**Results for crystals that contain tellurium: maximum zone-centre phonon frequency without LO shift, density and minimum optical phonon frequency**

The table below holds the maximum zone-centre phonon frequency without LO shift, density and minimum optical phonon frequency of 13 crystals that contain tellurium, obtained from PET-OMat-S calculations performed in UPET.

```
crystal	max. phonon at Γ, no LO shift (cm⁻¹)	density (g/cm³)	min. optical phonon at Γ (cm⁻¹)
ScAuTe2 (P-3m1)	186.9	7.90	37
Hg5Te4Se (R3m)	147.9	7.40	17
Cd4SnTe5 (R-3m)	130.0	6.77	-35
V2Te3 (R-3)	220.8	6.43	-37
MgZn2Hg3Te6 (P3m1)	260.0	6.18	16
CrGeTe2 (P-3m1)	167.3	6.10	50
Sn4TeSe2S (Pmmm)	155.3	5.81	-92
GeSb2Te2Se2 (Imm2)	196.5	5.66	-77
GaAgTeS (Aem2)	315.5	5.21	-30
Al2Cu2Te3S (C2)	367.0	4.88	55
TeSeO6 (Pmma)	812.7	4.54	-296
Mg2TeSe (R3m)	287.5	3.46	44
Mg4TeSeS2 (P-4m2)	355.4	2.87	32
```

At the extremes of minimum optical phonon frequency lie Al2Cu2Te3S, with 55 cm⁻¹, and TeSeO6, with -296 cm⁻¹. Knowing the maximum zone-centre phonon frequency without LO shift of a crystal in this table says little about its minimum optical phonon frequency.

Any negative phonon frequency in the table corresponds to an imaginary mode and marks the structure as unstable in this form.